The table holds lattice parameter a and density for 7 crystals with the zinc-blende structure. The values come from PW91 calculations run in VASP.

```
crystal	a (Å)	density (g/cm³)
ZrN	4.971	5.69
VN	4.432	4.96
AlP	5.504	2.31
CuCl	5.420	4.13
AlSb	6.231	4.08
HfN	4.909	10.81
TaN	4.765	11.97
```

Density ranges from 2.31 g/cm³ for AlP to 11.97 g/cm³ for TaN. Crystals with a larger lattice parameter a mostly have a lower density. HfN and VN do not fit. The lattice parameter a is larger for HfN (4.909 Å against 4.432 Å), while the density of HfN is higher (10.81 g/cm³ against 4.96 g/cm³). The lattice parameter a hardly separates ZrN (4.971 Å) from HfN (4.909 Å). Their density does: 5.69 g/cm³ against 10.81 g/cm³. For the 4 crystals that contain nitrogen, the mean density is 8.36 g/cm³, against 3.51 g/cm³ for the others.